The table lists the mean nearest-neighbour distance and surface energy of 15 films that contain cadmium, calculated with SevenNet-0 in SevenNet.

\begin{tabular}{lrrrr}
\hline
crystal & crystal structure & film & mean nearest-neighbour distance (Å) & surface energy (J/m²) \\
\hline
Zn3CdO4(010) & Cm & 5.0 Å & 1.9513 & 0.75 \\
CdTe(10-10) & wurtzite & 8.1 Å & 2.7895 & 0.15 \\
MgCd3Te2Se2(11-20) & P3m1 & 9.0 Å & 2.6787 & 0.19 \\
Zn2CdSeS2(100) & Imm2 & 6.0 Å & 2.3790 & 0.37 \\
Cd2SnO4(010) & Pbam & 14.9 Å & 2.1366 & 0.75 \\
Zn2CdO3(010) & Imm2 & 5.1 Å & 1.9486 & 0.81 \\
ZnCd2HgO4(11-20) & P3m1 & 3.5 Å & 2.0608 & 0.31 \\
Cd4HgO5(001) & I4/m & 9.4 Å & 2.3149 & 0.47 \\
ZnCd2Te3(100) & Imm2 & 6.7 Å & 2.7079 & 0.19 \\
Mg3CdO4(010) & C2/m & 6.2 Å & 2.0353 & 1.65 \\
Mg2Cd(001) & Cmcm & 7.6 Å & 3.0545 & 0.51 \\
CdSnO3(001) & Pnma & 11.1 Å & 2.1223 & 1.05 \\
CdHg(11-20) & R-3m & 10.6 Å & 3.0383 & 0.21 \\
Zn3CdHgS5(11-20) & R3m & 5.9 Å & 2.3690 & 0.33 \\
Cd2TeSe(11-20) & P3m1 & 9.1 Å & 2.6869 & 0.15 \\
\hline
\end{tabular}

A larger mean nearest-neighbour distance is, in most cases, accompanied by a lower surface energy. Compared with MgCd3Te2Se2(11-20), Mg2Cd(001) has a larger mean nearest-neighbour distance (3.0545 Å against 2.6787 Å) but a higher surface energy (0.51 J/m² against 0.19 J/m²), contrary to the trend.

A further exception involves Cd4HgO5(001) and ZnCd2HgO4(11-20): Cd4HgO5(001) has the larger mean nearest-neighbour distance (2.3149 Å against 2.0608 Å for ZnCd2HgO4(11-20)), while its surface energy (0.47 J/m²) is higher than that of ZnCd2HgO4(11-20) (0.31 J/m²). The largest mean nearest-neighbour distance in the set belongs to Mg2Cd(001), at 3.0545 Å, while Zn2CdO3(010) has the smallest mean nearest-neighbour distance, at 1.9486 Å. ZnCd2HgO4(11-20) and Mg3CdO4(010) are close in mean nearest-neighbour distance (2.0608 Å versus 2.0353 Å) but differ clearly in surface energy (0.31 J/m² versus 1.65 J/m²).